For 9 crystals that contain calcium, the mean nearest-neighbour distance and density were calculated with revPBE in SIESTA. The values are given below. The mean atomic mass is not a calculated result. It follows from the formula.

```
crystal    structure  mean nearest-neighbour distance (Å)  density (g/cm³)  mean atomic mass (u)
CaMg4Mn        P-6m2                               3.1104             2.11                    32
Ca3PbO         Pm-3m                               2.6618             4.80                    69
Ca3SnO         Pm-3m                               2.6463             3.63                    51
Ca3GeO         Pm-3m                               2.5901             3.17                    42
Ca3SiO         Pm-3m                               2.5768             2.53                    33
Ca2NbBiO6     P4/mmm                               2.2498             5.10                    48
CaMg3F8        Pm-3m                               2.2460             3.09                    22
Ba2CaOsO6      Fm-3m                               2.1978             6.47                    60
CaTi2PbO6     P4/mmm                               2.1249             5.91                    44
```

The mean atomic mass and the density tend to increase together. An exception is Ca3PbO: its mean atomic mass is higher than that of CaTi2PbO6 (69 u against 44 u), yet its density is lower (4.80 g/cm³ against 5.91 g/cm³). The lower density of Ca3PbO compared with CaTi2PbO6, despite its heavier atoms, follows from the volume per atom, which is 23.765 Å³ for Ca3PbO against 12.345 Å³ for CaTi2PbO6. Density being mean atomic mass divided by volume per atom, this explains it. A steady rise in the density is found down the group in Ca3SiO 2.53 g/cm³, Ca3GeO 3.17 g/cm³, Ca3SnO 3.63 g/cm³, Ca3PbO 4.80 g/cm³.